**Calculated density of states near the Fermi level and work function for films that contain tantalum**

Collected here are 9 films that contain tantalum together with their density of states near the Fermi level and work function, as calculated in VASP with r2SCAN. The geometries were taken from an earlier relaxation with PBE, a method different from the one used here.

| crystal | crystal structure | film | DOS within 0.2 eV of the Fermi level (states/eV per atom) | work function (eV) |
|---|---|---|---|---|
| ZrTaC2(110) | P4/mmm | 9.2 Å | 0.2 | 3.382 |
| TaAl(11-20) | WC type | 7.3 Å | 0.6 | 3.865 |
| Ta3Si5Ge(001) | C2 | 6.6 Å | 0.7 | 4.245 |
| TaNbN2(100) | Imm2 | 8.9 Å | 0.5 | 4.381 |
| Ta2Ni(101) | I4/mcm | 7.7 Å | 1.1 | 4.354 |
| HfTa2NbO8(010) | Imm2 | 7.0 Å | 0.3 | 4.330 |
| Ta2Co(101) | I4/mcm | 3.9 Å | 1.2 | 4.169 |
| TaMoN(100) | P4/nmm | 7.7 Å | 0.6 | 3.965 |
| TaWN2(11-20) | P-6m2 | 8.7 Å | 0.3 | 4.597 |

For these crystals, there is no evident connection between the work function and the density of states near the Fermi level. Although the work function of Ta2Ni(101) (4.354 eV) is close to that of HfTa2NbO8(010) (4.330 eV), their densities of states near the Fermi level differ clearly: 1.1 states/eV per atom against 0.3 states/eV per atom. The highest density of states near the Fermi level belongs to Ta2Co(101) (1.2 states/eV per atom) and the lowest to ZrTaC2(110) (0.2 states/eV per atom).